Values of maximum atomic spin moment and distance to the site's neighbours in point defects in crystals that contain sulfur

Calculations with r2SCAN, run in VASP 6.6.1, provide the maximum atomic spin moment and distance to the site's neighbours of the 13 point defects in crystals that contain sulfur below.

\begin{tabular}{lrrrr}
\hline
crystal & crystal structure & defect & max. spin moment of an atom (μB) & mean distance to neighbours (Å) \\
\hline
Cr2HgS4 & spinel & Ga-doped, cell of 28 atoms & 3.11 & 2.338 \\
ZnS & P6\_3mc & Rh-doped, cell of 36 atoms & 1.80 & 2.380 \\
Cr2CdS4 & spinel & 6.25\% P & 3.07 & 2.421 \\
SiS2 & I-42d & Sb-doped, cell of 24 atoms & 0.13 & 2.501 \\
LiHS & Pmc2\_1 & Br-doped, cell of 24 atoms & 0.34 & 2.510 \\
PtS & P4\_2/mmc & Sn-doped, cell of 32 atoms & 0.25 & 2.516 \\
CdS & wurtzite & Au-doped, cell of 36 atoms & 0.25 & 2.522 \\
CuCSN & R3m & I-doped, cell of 32 atoms & 0.40 & 2.544 \\
NbSnS2 & P6\_3/mmc & Mn-doped, cell of 32 atoms & 4.37 & 2.609 \\
Al2Hg3S6 & R3 & Sn-doped, cell of 33 atoms & 0.19 & 2.617 \\
Mg3Se2S & I-4m2 & 10\% Sb & 0.29 & 2.772 \\
TaCu3S4 & P-43m & I-doped, cell of 32 atoms & 0.43 & 2.796 \\
KCrS2 & R-3m & 25\% Sr & 3.62 & 2.992 \\
\hline
\end{tabular}

The table places KCrS2 with 25% Sr at the top in distance to the site's neighbours with 2.992 Å and Ga-doped Cr2HgS4 at the bottom with 2.338 Å. No clear pattern connects the distances to the site's neighbours in this table with the maximum atomic spin moments. A similar distance to the site's neighbours does not mean a similar maximum atomic spin moment: Mn-doped NbSnS2 has 2.609 Å and 4.37 μB, Sn-doped Al2Hg3S6 has 2.617 Å and 0.19 μB.